# Distance to the site's neighbours and maximum gap near the Fermi level of calcium-doped crystals, as calculated

What you see in the table are the distance to the site's neighbours and maximum gap near the Fermi level of 9 calcium-doped crystals, calculated with PBEsol using VASP 6.6.1.

```
crystal    crystal structure                      defect  mean distance to neighbours (Å)  max. gap near the Fermi level (eV)
K2ZrO3                  Pnma  Ca-doped, cell of 24 atoms                             2.54                               3.131
CdSe                wurtzite  Ca-doped, cell of 36 atoms                             2.79                               0.670
KNbO3                    R3m  Ca-doped, cell of 35 atoms                             2.76                               1.702
Sr3AlO4F              I4/mcm  Ca-doped, cell of 36 atoms                             2.80                               4.202
ZnO                 wurtzite  Ca-doped, cell of 36 atoms                             2.19                               0.857
MgTe                wurtzite  Ca-doped, cell of 36 atoms                             3.00                               2.376
SrTiO3                I4/mcm  Ca-doped, cell of 40 atoms                             2.73                               1.997
BaSnO3      cubic perovskite  Ca-doped, cell of 40 atoms                             2.88                               1.128
NaLaTi2O6              I-42m  Ca-doped, cell of 40 atoms                             2.69                               2.202
```

The distance to the site's neighbours is largest for Ca-doped MgTe (3.00 Å) and smallest for Ca-doped ZnO (2.19 Å). The distance to the site's neighbours and the maximum gap near the Fermi level seem unrelated for these crystals, at least in any way the table makes clear. Take Ca-doped CdSe and Ca-doped Sr3AlO4F, with distance to the site's neighbours values of 2.79 Å and 2.80 Å. Those are nearly the same, but the maximum gap near the Fermi level comes out as 0.670 eV for Ca-doped CdSe and 4.202 eV for Ca-doped Sr3AlO4F.